The table below lists the formation energy and net spin moment per atom of 6 crystals of four elements, all calculated with PBE+U in VASP 6.6.1.

```
crystal,formation energy (eV/atom),net moment per atom (μB)
Ca4VCr2O10 (Cm),-2.79,0.3
RbKCoO2 (P2_12_12_1),-1.39,0.0
Co2NiBi6O18 (P321),-1.31,0.2
Ni2AgAuO4 (P6_3/mmc),-0.84,0.3
CaEu2Ga3Si3 (P6_3/mmc),-0.48,1.6
Eu3Al2GaSi3 (P6_3/mmc),-0.46,2.4
```

A higher formation energy tended to go with a larger net spin moment per atom in this table. Against this tendency, the net spin moment per atom of Co2NiBi6O18 (0.2 μB) was smaller than that of Ca4VCr2O10 (0.3 μB), even though Co2NiBi6O18 had the higher formation energy (−1.31 eV/atom against −2.79 eV/atom).